# Calculated mean nearest-neighbour distance and minimum direct gap of films that contain silver

The table below lists the mean nearest-neighbour distance and minimum direct gap of 16 films that contain silver. All values were calculated with PBEsol in VASP 6.6.1.

```
crystal            crystal structure                     film  mean nearest-neighbour distance (Å)  minimum direct gap (eV)
AgBiTeO(100)                  P4/nmm                    8.1 Å                                 2.44                     0.29
AgAuTe(100)                     Cmcm                    8.8 Å                                 2.67                     0.57
Ag2O(111)                      Pn-3m                    8.1 Å                                 2.04                     0.59
CuAgS(010)                      Cmcm                   13.5 Å                                 2.27                     0.67
GaAgO2(11-20)                   R-3m                    7.5 Å                                 1.95                     0.72
Ag2Se(100)                P2_12_12_1                    6.7 Å                                 2.61                     0.78
AlInAg2Se4(100)                  I-4                    9.0 Å                                 2.43                     0.79
BaAgAs(11-20)               P6_3/mmc                    4.6 Å                                 2.75                     0.80
NaAgO2(100)                     C2/m                    5.6 Å                                 2.09                     1.06
Ag2SO4(010)                     Fddd                   11.3 Å                                 1.72                     1.43
ScAgS2(11-20)                    R3m                    7.4 Å                                 2.43                     1.63
LiAgF2(11-20)               P6_3/mmc                    7.3 Å                                 2.02                     1.73
Ag3IBr2(110)                  I4/mmm                    5.8 Å                                 2.77                     2.00
AlAgS2(110)                    I-42d                    9.9 Å                                 2.29                     2.11
LiAg2BrCl2(11-20)               P3m1                    5.8 Å                                 2.46                     2.12
Na3Ag2Cl5(001)                     –  14 Å, Ag at the surface                                 2.72                     2.95
```

The minimum direct gap is largest for Na3Ag2Cl5(001) (2.95 eV) and smallest for AgBiTeO(100) (0.29 eV). The minimum direct gap and the mean nearest-neighbour distance do not appear to be related in any clear way for these crystals.